Listed here are 10 films with (100) faces that contain selenium together with their electron affinity, surface energy and band gap, each calculated with PBE in VASP 6.6.1.

```
crystal         crystal structure    film  electron affinity (eV)  surface energy (J/m²)  band gap (eV)
Cs2Se3(100)                Cmc2_1   4.1 Å                   3.032                    0.2           1.42
Na3AsSe4(100)             P-42_1c  18.6 Å                   4.782                    0.2           0.72
BiSbSe3(100)                 Pnma  11.6 Å                   4.366                    0.0           0.96
TeSe(100)                      C2  11.0 Å                   4.679                    0.4           0.72
Zn5Se3S2(100)               I-4m2   8.0 Å                   3.814                    0.3           1.97
InCuSe2(100)               Pmn2_1   6.2 Å                   4.369                    0.3           0.63
Zn4CdSe4S(100)               Imm2   8.2 Å                   4.004                    0.3           1.80
SnPb4Se5(100)              I4/mmm   4.4 Å                   3.325                    0.2           1.37
Cd5Te2Se3(100)               Imm2   4.5 Å                   3.700                    0.2           1.91
Pd2TeSe3(100)                P2_1   6.1 Å                   4.310                    0.2           0.75
```

The electron affinity and the band gap tend to move in opposite directions: where the electron affinity is larger, the band gap is mostly smaller. Zn5Se3S2(100) and Cs2Se3(100) run against this tendency. Zn5Se3S2(100) has the larger electron affinity of the two (3.814 eV against 3.032 eV), yet its band gap is larger (1.97 eV against 1.42 eV). Zn5Se3S2(100) shows the largest band gap, 1.97 eV, whereas InCuSe2(100) shows the smallest, 0.63 eV.